The table gives calculated Fermi velocity and minimum optical phonon frequency for 7 crystals that contain copper. The calculations were done in VASP 6.6.1 at the AM05 level.

| crystal | structure | mean Fermi velocity (×10⁵ m/s) | min. optical phonon at Γ (cm⁻¹) |
|---|---|---|---|
| NbAlCu2 | P4/mmm | 4.9 | 152 |
| CuAu | P4/mmm | 9.7 | 144 |
| TiAlNiCu | F-43m | 3.1 | 137 |
| AlCu2W | P4/mmm | 6.9 | 134 |
| TiAlCuRh | F-43m | 2.8 | 121 |
| TiAlCuIr | F-43m | 2.7 | 114 |
| CuPd3 | Pmmm | 2.4 | 94 |

The minimum optical phonon frequency ranges from 94 cm⁻¹ for CuPd3 up to 152 cm⁻¹ for NbAlCu2. When we compare the minimum optical phonon frequency with the Fermi velocity, we see that a higher minimum optical phonon frequency usually comes with a higher Fermi velocity. NbAlCu2 and CuAu depart from this pattern. The minimum optical phonon frequency is higher for NbAlCu2 (152 cm⁻¹) than for CuAu (144 cm⁻¹), yet the Fermi velocity of NbAlCu2, at 4.9 ×10⁵ m/s, is lower than the 9.7 ×10⁵ m/s found for CuAu.